The following table collects calculated mean nearest-neighbour distance and minimum direct gap for 19 crystals that contain gallium. We obtain them with LDA in CP2K.

```
crystal       structure  mean nearest-neighbour distance (Å)  minimum direct gap (eV)
ScGaO3             C2/m                                1.939                     4.05
ScAl2GaN4         P-42m                                1.921                     3.52
GaAlN2            P-4m2                                1.893                     3.03
Al2GaInN4         I-42m                                1.929                     2.09
Y2GaN3             P3m1                                2.085                     1.52
Ga5BP6               Cm                                2.175                     1.45
Cs2Ga2Br3Cl3       Fmm2                                2.714                     1.44
GaB5P2N4             Cm                                1.563                     1.38
GaBP2               R3m                                2.055                     1.27
Ga3AsP2            P3m1                                2.353                     1.15
MgGaInSnN4           Pm                                2.006                     0.69
Al2GaSbP2          P3m1                                2.390                     0.63
AlGa5As6           P31m                                2.432                     0.59
GaIn3P4            Amm2                                2.437                     0.48
Al3Ga4Sb7           R3m                                2.628                     0.47
AlGa2InAs4        P-42m                                2.465                     0.44
Al4GaSb3P2          R3m                                2.475                     0.33
Ga2BAs3            P3m1                                2.241                     0.19
GaInTl2Se4        I-42m                                2.667                     0.16
```

The minimum direct gap ranges from 0.16 eV for GaInTl2Se4 to 4.05 eV for ScGaO3. In most cases, a crystal with a larger mean nearest-neighbour distance shows a smaller minimum direct gap. The tendency does not hold for Cs2Ga2Br3Cl3 and Ga2BAs3. Although Cs2Ga2Br3Cl3 has a larger mean nearest-neighbour distance (2.714 Å against 2.241 Å), its minimum direct gap is larger than that of Ga2BAs3 (1.44 eV against 0.19 eV). Crystals that contain nitrogen, 6 in this table, reach a mean minimum direct gap of 2.04 eV, while the others average 0.97 eV. A similar mean nearest-neighbour distance, 1.939 Å for ScGaO3 and 1.929 Å for Al2GaInN4, does not bring a similar minimum direct gap. The values are 4.05 eV and 2.09 eV.

The results do not tell us whether each of these crystals can be made. Some are known only on paper.